We use SIESTA 5.4.2 with AM05 to calculate the volume per atom, density and band gap of 10 crystals of space group Cm that contain phosphorus. The table shows the results. The column for mean atomic mass needs no calculation, since the formula alone determines it.

```json
[
  {"crystal": "TaNb2P2C", "volume per atom (Å³)": 14.220, "density (g/cm³)": 8.58, "band gap (eV)": 0.0, "mean atomic mass (u)": 73.45},
  {"crystal": "AlGa3Bi3P", "volume per atom (Å³)": 29.147, "density (g/cm³)": 6.37, "band gap (eV)": 0.0, "mean atomic mass (u)": 111.76},
  {"crystal": "In4As2PN", "volume per atom (Å³)": 24.500, "density (g/cm³)": 5.54, "band gap (eV)": 0.0, "mean atomic mass (u)": 81.76},
  {"crystal": "In5As4P", "volume per atom (Å³)": 28.260, "density (g/cm³)": 5.32, "band gap (eV)": 0.0, "mean atomic mass (u)": 90.48},
  {"crystal": "Ga2In6SbAsP6", "volume per atom (Å³)": 25.941, "density (g/cm³)": 4.84, "band gap (eV)": 0.2, "mean atomic mass (u)": 75.68},
  {"crystal": "Ga5In3SbAsP6", "volume per atom (Å³)": 23.877, "density (g/cm³)": 4.68, "band gap (eV)": 0.1, "mean atomic mass (u)": 67.23},
  {"crystal": "GaSb2AsP2", "volume per atom (Å³)": 28.090, "density (g/cm³)": 4.43, "band gap (eV)": 0.2, "mean atomic mass (u)": 75.02},
  {"crystal": "Al2In3BP6", "volume per atom (Å³)": 21.400, "density (g/cm³)": 3.85, "band gap (eV)": 0.5, "mean atomic mass (u)": 49.59},
  {"crystal": "AlGa2P3", "volume per atom (Å³)": 20.622, "density (g/cm³)": 3.48, "band gap (eV)": 1.5, "mean atomic mass (u)": 43.23},
  {"crystal": "Al3GaP4", "volume per atom (Å³)": 20.677, "density (g/cm³)": 2.76, "band gap (eV)": 1.5, "mean atomic mass (u)": 34.32}
]
```

The density ranges from 2.76 g/cm³ for Al3GaP4 up to 8.58 g/cm³ for TaNb2P2C. The density and the band gap mostly move in opposite directions: a higher density usually comes with a smaller band gap.

The trend breaks for Ga2In6SbAsP6 and Ga5In3SbAsP6. Although the density of Ga2In6SbAsP6 is higher (4.84 g/cm³, compared with 4.68 g/cm³ for Ga5In3SbAsP6), the band gap of Ga2In6SbAsP6 is larger (0.2 eV, compared with 0.1 eV). Averaged over the 4 crystals that contain aluminium, the density is 4.12 g/cm³. For the remaining crystals, the mean is 5.56 g/cm³.